Films with (001) faces: surface energy and mean nearest-neighbour distance

For 16 films with (001) faces, the table gives the surface energy and mean nearest-neighbour distance as calculated with EAM in LAMMPS.

\begin{tabular}{lrrrr}
\hline
crystal & crystal structure & film & surface energy (J/m²) & mean nearest-neighbour distance (Å) \\
\hline
AgW2(001) & Fmmm & 6.9 Å & 3.08 & 2.7700 \\
Au2Pd(001) & I4/mmm & 18.1 Å & 1.11 & 2.7939 \\
Co3Ni2Pt(001) & I4\_1/amd & 5.3 Å & 2.05 & 2.5361 \\
NiPd(001) & Pmmn & 5.4 Å & 1.75 & 2.5186 \\
Pt(001) & fcc & 7.9 Å & 2.18 & 2.7150 \\
MgPb(001) & C2/m & 5.4 Å & 0.52 & 3.0489 \\
Au(001) & fcc & 10.3 Å & 0.62 & 2.8762 \\
Co(001) & fcc & 8.8 Å & 2.42 & 2.4596 \\
ZrNi(001) & Cmcm & 10.1 Å & 2.03 & 2.6247 \\
WMo2(001) & Fmmm & 13.4 Å & 2.06 & 2.7219 \\
Ta6Mo(001) & C2/m & 21.7 Å & 2.43 & 2.7959 \\
TaW6(001) & C2/m & 7.0 Å & 3.02 & 2.7184 \\
AgAu4(001) & C2/m & 6.1 Å & 1.30 & 2.7532 \\
FeCo2(001) & Cmcm & 4.1 Å & 1.80 & 2.4721 \\
Fe2Co(001) & Fmmm & 17.8 Å & 1.53 & 2.4593 \\
Pt2Mo(001) & Immm & 8.3 Å & 2.27 & 2.6668 \\
\hline
\end{tabular}

For the surface energy, the extremes are AgW2(001) at 3.08 J/m² and MgPb(001) at 0.52 J/m². Sorting by mean nearest-neighbour distance does not bring the surface energy into any recognisable order for this set. The 3 crystals that contain gold have a mean surface energy of 1.01 J/m². For the others, the mean is 2.09 J/m². The mean nearest-neighbour distance of Au2Pd(001) (2.7939 Å) is close to that of Ta6Mo(001) (2.7959 Å). Their surface energy, however, differs clearly: 1.11 J/m² for Au2Pd(001), 2.43 J/m² for Ta6Mo(001).